Listed here are the transverse speed of sound, Young's modulus and density of 7 crystals that contain oxygen, each value calculated with PET-OMat-S in UPET 0.3.1.

```
crystal	structure	transverse speed of sound (km/s)	Young's modulus (GPa)	density (g/cm³)
CsMo2BiO8	P-3m1	1.630	26.9	3.9
LaScBi2O6	R3	1.778	62.8	7.3
Sc2FeSbO6	Cm	2.611	64.6	3.6
Ba2LaVO6	I4/m	2.475	99.6	6.0
Mg2GeSnO6	R3	3.974	205.2	5.2
TaMoO4	Cmmm	3.269	214.5	7.6
TiIr2WO8	Immm	3.183	246.9	9.2
```

Of the crystals listed, Mg2GeSnO6 has the highest transverse speed of sound (3.974 km/s) and CsMo2BiO8 the lowest transverse speed of sound (1.630 km/s). Crystals with a higher transverse speed of sound mostly have a higher Young's modulus as well. The tendency does not hold for Mg2GeSnO6 and TiIr2WO8. The transverse speed of sound of Mg2GeSnO6 is higher (3.974 km/s against 3.183 km/s), but its Young's modulus (205.2 GPa) is lower than that of TiIr2WO8 (246.9 GPa).